# Calculated lattice thermal conductivity at 300 K and volume per atom of crystals that contain antimony

The table lists the lattice thermal conductivity at 300 K and volume per atom of 8 crystals that contain antimony, calculated with PBEsol in the unnamed code.

| crystal | structure | lattice thermal conductivity at 300 K (W/(m K)) | volume per atom (Å³) |
|---|---|---|---|
| Ga6SbAs3P2 | P3m1 | 18 | 22.715 |
| Ga5SbAs4 | Imm2 | 19 | 23.754 |
| Ga8Sb7P | F-43m | 17 | 27.400 |
| GaIn2SbAs2 | P3m1 | 8 | 28.451 |
| GaSb | R-3m | 17 | 28.765 |
| Al3InSb4 | Pmm2 | 15 | 30.410 |
| Al3InSb4 | Amm2 | 16 | 30.435 |
| AlGaInSb3 | P3m1 | 12 | 30.737 |

In most cases, where the lattice thermal conductivity at 300 K is higher, the volume per atom is smaller. The tendency does not hold for Al3InSb4 (Amm2) and GaIn2SbAs2. Although Al3InSb4 (Amm2) has a higher lattice thermal conductivity at 300 K (16 W/(m K), compared with 8 W/(m K)), its volume per atom is larger: 30.435 Å³ against 28.451 Å³. With 30.737 Å³, AlGaInSb3 has the largest volume per atom of all, while the volume per atom of Ga6SbAs3P2, 22.715 Å³, is the smallest in the table. Among the crystals, 3 contain arsenic. Their volumes per atom average 24.973 Å³, those of the others 29.549 Å³.